### Summary of change in volume per atom, distance to the site's neighbours and maximum gap near the Fermi level across point defects in crystals that contain oxygen

You'll find 15 point defects in crystals that contain oxygen listed below together with their change in volume per atom, distance to the site's neighbours and maximum gap near the Fermi level, each calculated with LDA using CP2K.

```
crystal,crystal structure,defect,change in volume (%),mean distance to neighbours (Å),max. gap near the Fermi level (eV)
Al2O3,R-3c,16.7% Br,33.3,2.6867,2.5
CaGe2O5,P-1,10% Se,9.2,2.3476,2.0
MgZnO2,Cm,"La-doped, cell of 24 atoms",6.7,2.2494,1.4
MgZnAl4O8,F-43m,"Cl-doped, cell of 28 atoms",6.1,2.3588,4.1
Mg2Zn2CdO5,Cm,25% Y,5.0,2.1212,1.1
Mg2ZnCdO4,Pm,12.5% Bi,4.1,2.2665,1.4
Si3GeO8,Immm,"Sb-doped, cell of 48 atoms",3.2,2.0274,2.3
Mg2Ti3O8,P6_3mc,"Ag-doped, cell of 26 atoms",3.0,2.0965,1.5
CdGeO3,R-3,12.5% Sb,2.9,2.3601,1.5
Mg6ZnCdO8,P2/m,6.25% F,2.8,2.2362,2.2
GeO2,rutile,6.25% Se,1.7,1.9851,1.9
MgSiO3,Imm2,16.7% Al,1.6,1.8665,4.6
ZnSn3O4,I4mm,8.33% Sb,-1.0,2.1263,1.1
GeSnO4,P-42_1m,"Al-doped, cell of 24 atoms",-3.1,1.9157,1.9
In2CdO4,spinel,25% Mg,-3.6,2.1069,1.3
```

In most cases a larger distance to the site's neighbours goes with a larger change in volume per atom, although there are exceptions. CdGeO3 with 12.5% Sb has a larger distance to the site's neighbours than La-doped MgZnO2 (2.3601 Å against 2.2494 Å), but its change in volume per atom, 2.9 %, is smaller than that of La-doped MgZnO2, 6.7 %.